## Films that contain aluminium, calculated ionisation energy, electron affinity, band gap and surface energy

For 15 films that contain aluminium, the ionisation energy, electron affinity, band gap and surface energy were calculated with PBEsol in PySCF. The values are given below.

\begin{tabular}{lrrrrrr}
\hline
crystal & crystal structure & film & ionisation energy (eV) & electron affinity (eV) & band gap (eV) & surface energy (J/m²) \\
\hline
Al2InSbAs2(010) & Imm2 & 8.5 Å & 4.6 & 4.10 & 0.49 & 0.62 \\
Al2TeC(11-20) & R3m & 7.3 Å & 4.6 & 3.93 & 0.71 & 0.56 \\
InAlSb2(11-20) & R3m & 9.0 Å & 4.7 & 4.00 & 0.69 & 0.48 \\
Al3SbAs2(010) & Imm2 & 18.6 Å & 4.7 & 4.28 & 0.42 & 0.80 \\
AlSb(110) & zinc blende & 10.9 Å & 4.8 & 4.41 & 0.37 & 0.62 \\
AlB2Sb2As(11-20) & P3m1 & 7.6 Å & 4.8 & 4.42 & 0.39 & 0.95 \\
Al5SbAs4(100) & I-4m2 & 8.2 Å & 4.9 & 4.21 & 0.66 & 0.73 \\
AlBAs2(11-20) & R3m & 7.4 Å & 5.0 & 4.33 & 0.65 & 0.63 \\
Al2CS(11-20) & R3m & 6.9 Å & 5.0 & 3.96 & 1.05 & 1.34 \\
Al2SbP(11-20) & P3m1 & 10.2 Å & 5.0 & 4.16 & 0.85 & 0.53 \\
Al3Sb2P(100) & Cmc2\_1 & 12.5 Å & 5.1 & 3.95 & 1.13 & 0.60 \\
Al2InAs3(100) & I-4m2 & 8.2 Å & 5.2 & 4.23 & 0.93 & 0.68 \\
AlGaPN(11-20) & P3m1 & 6.9 Å & 5.3 & 3.77 & 1.50 & 0.48 \\
AlN(110) & zinc blende & 9.3 Å & 5.7 & 3.07 & 2.63 & 2.43 \\
AlP(10-10) & wurtzite & 16.7 Å & 5.7 & 4.01 & 1.74 & 0.89 \\
\hline
\end{tabular}

AlB2Sb2As(11-20) has the largest electron affinity (4.42 eV) and AlN(110) the smallest electron affinity (3.07 eV). A larger electron affinity tends to go with a smaller band gap, though not in every case. An exception is AlP(10-10): its electron affinity is larger than that of Al2TeC(11-20) (4.01 eV against 3.93 eV), yet its band gap is larger (1.74 eV against 0.71 eV). InAlSb2(11-20) (electron affinity 4.00 eV, band gap 0.69 eV) and AlP(10-10) (electron affinity 4.01 eV, band gap 1.74 eV) match in the one property but not in the other.